The 13 crystals that contain zinc in the table were treated with WC in FLEUR, and their band gaps are given as calculated. Before these calculations, the geometries were relaxed with r2SCAN. The mean atomic mass is independent of the calculations, being determined by the formula.

| crystal | structure | band gap (eV) | mean atomic mass (u) |
|---|---|---|---|
| ZnHgAs | half-Heusler | 0.00 | 114 |
| Zn3PbS4 | Pm-3m | 0.00 | 66 |
| ZrZn2 | cubic Laves | 0.00 | 74 |
| ZnCu2PbS4 | I-4 | 0.00 | 66 |
| MgZn2 | cubic Laves | 0.00 | 52 |
| ZnCuAgGeS4 | I-4 | 0.32 | 55 |
| Sr2ZnAs2 | I4/mmm | 0.33 | 78 |
| ZnO | rock salt | 0.85 | 41 |
| Na2Zn2O3 | P2_1/c | 1.09 | 32 |
| ZnCd2S3 | I-4m2 | 1.13 | 64 |
| MgZn3O4 | P3m1 | 1.13 | 36 |
| InGaZnO4 | R3m | 1.20 | 45 |
| ScZnGaO4 | R3m | 2.37 | 35 |

The band gap broadly decreases as the mean atomic mass increases across the table. Compared with MgZn2, Sr2ZnAs2 has a higher mean atomic mass (78 u against 52 u) but a larger band gap (0.33 eV against 0.00 eV), contrary to the trend. Splitting the table into the 5 crystals that contain oxygen and the rest gives a mean band gap of 1.33 eV for the first group and 0.22 eV for the second.